### Density and volume per atom for a set of crystals with the bcc structure

For each of 12 crystals with the bcc structure, density and volume per atom are given. These were obtained with RPBE, run in VASP.

| crystal | density (g/cm³) | volume per atom (Å³) |
|---|---|---|
| Mo | 9.95 | 16.0 |
| Pt | 20.16 | 16.1 |
| Zn | 6.71 | 16.2 |
| W | 18.64 | 16.4 |
| Al | 2.60 | 17.2 |
| Ga | 5.81 | 19.9 |
| Sb | 7.28 | 27.8 |
| Sn | 6.92 | 28.5 |
| In | 6.54 | 29.1 |
| Te | 7.26 | 29.2 |
| Na | 0.97 | 39.3 |
| Sr | 2.51 | 58.0 |

The largest volume per atom is found for Sr (58.0 Å³), the smallest for Mo (16.0 Å³). A larger volume per atom mostly goes with a lower density here. Against this trend, the density of Te (7.26 g/cm³) is higher than that of Al (2.60 g/cm³), even though the volume per atom of Te (29.2 Å³) is larger than that of Al (17.2 Å³). Te is denser than Al, although its volume per atom is larger. This is explained by its heavier atoms: the mean atomic mass is 127.60 u for Te against 26.98 u for Al. Density is mean atomic mass divided by volume per atom. Similar volume per atom does not imply similar density, as shown by Mo (16.0 Å³, 9.95 g/cm³) and Pt (16.1 Å³, 20.16 g/cm³).